A table of band gap and volume per atom for crystals of space group P6_3mc

For 19 crystals of space group P6_3mc, the band gap and volume per atom were calculated with r2SCAN+D3(BJ) using VASP 6.6.1, and the results are given below. Calculations of this kind cannot tell whether every crystal in this list can actually be made. Some are known only on paper.

| crystal | band gap (eV) | volume per atom (Å³) |
|---|---|---|
| In2TeSe | 0.6 | 32.8 |
| PbI2 | 2.7 | 43.0 |
| PbS2 | 0.3 | 24.2 |
| TiSe2 | 0.0 | 22.2 |
| CdI2 | 2.6 | 36.1 |
| TaBiC2 | 1.0 | 19.1 |
| NaGaTeSe | 0.0 | 28.2 |
| NbSbC2 | 0.0 | 18.3 |
| GaSe | 1.4 | 24.5 |
| SnTeSe | 0.0 | 27.7 |
| WSeS | 1.1 | 19.2 |
| WTeSe | 0.9 | 22.8 |
| SiPbC2 | 0.9 | 14.1 |
| GaInTeSe | 0.4 | 30.0 |
| GaInS2 | 1.5 | 23.8 |
| WAsBr | 0.8 | 20.8 |
| NbSi2Bi | 0.0 | 26.3 |
| ReTeSe | 0.0 | 23.4 |
| GaInSeS | 1.3 | 25.4 |

The volume per atom is almost equal for PbS2 and GaSe, at 24.2 Å³ and 24.5 Å³, while the band gap differs clearly, at 0.3 eV and 1.4 eV. In this table, the volume per atom and the band gap show no clear relation. The 6 crystals that contain tellurium have a mean band gap of 0.3 eV, while the others have one of 1.0 eV.